Below are 10 crystals of space group P-6 with their density of states at the Fermi level and formation energy. Every value comes from a PBEsol calculation in GPAW.

| crystal | DOS at the Fermi level (states/eV per atom) | formation energy (eV/atom) |
|---|---|---|
| Ta3Pt3SiGe2 | 0.621 | -0.5277 |
| Ta3Ru3SiGe2 | 0.714 | -0.4798 |
| Hf3Co3SiGe2 | 0.727 | -0.7494 |
| Zr3Co3SiGe2 | 0.732 | -0.7808 |
| Ta3Co3SiGe2 | 0.735 | -0.4978 |
| Ti3Co3SiGe2 | 0.826 | -0.7273 |
| Ta3Ni3SiGe2 | 0.853 | -0.5009 |
| Ta3Ir3SiGe2 | 0.907 | -0.5184 |
| Co3W3SiGe2 | 0.979 | -0.1345 |
| Ba2CuTe3 | 1.348 | -0.7411 |

Co3W3SiGe2 has the highest formation energy in the table, -0.1345 eV/atom, and Zr3Co3SiGe2 has the lowest, at -0.7808 eV/atom. Knowing the density of states at the Fermi level of a crystal here says little about its formation energy. The series Ti3Co3SiGe2 -0.7273 eV/atom, Zr3Co3SiGe2 -0.7808 eV/atom, Hf3Co3SiGe2 -0.7494 eV/atom replaces one element by the next one down its group. The formation energy does not change in one direction along it. Ta3Ru3SiGe2 and Hf3Co3SiGe2 have nearly the same density of states at the Fermi level, 0.714 states/eV per atom and 0.727 states/eV per atom, but clearly different formation energies: -0.4798 eV/atom and -0.7494 eV/atom.